Table of calculated density and volume per atom: crystals of three elements

Using UPET with PET-MAD-S 1.6, we calculated the density and volume per atom of 10 crystals of three elements. The table summarizes the values. The mean atomic mass is taken from the formula of each crystal and was not calculated.

| crystal | structure | mean atomic mass (u) | density (g/cm³) | volume per atom (Å³) |
|---|---|---|---|---|
| Hf3NbO8 | C222 | 63.0 | 7.5 | 13.88 |
| RbNbO3 | Amm2 | 45.3 | 5.4 | 13.89 |
| ZrTaC2 | C2/m | 74.0 | 10.2 | 12.05 |
| HfGeTe4 | Cmc2_1 | 126.9 | 6.8 | 30.79 |
| ZnSiCl6 | P-3 | 38.3 | 2.8 | 23.00 |
| Al2GaAs3 | Cmcm | 58.1 | 4.4 | 22.09 |
| Sr2HgSn | I4/mmm | 123.6 | 6.4 | 32.00 |
| In7As6P | R3 | 91.7 | 5.4 | 28.00 |
| Mg2TiO4 | spinel | 22.9 | 3.6 | 10.54 |
| CaZrO3 | cubic perovskite | 35.9 | 4.3 | 13.86 |

The volume per atom ranges from 10.54 Å³ for Mg2TiO4 to 32.00 Å³ for Sr2HgSn. In most cases, a higher mean atomic mass goes together with a larger volume per atom. Compare ZrTaC2 and ZnSiCl6: the mean atomic mass is higher for ZrTaC2 (74.0 u as opposed to 38.3 u), yet the volume per atom of ZrTaC2 is smaller, at 12.05 Å³ against 23.00 Å³.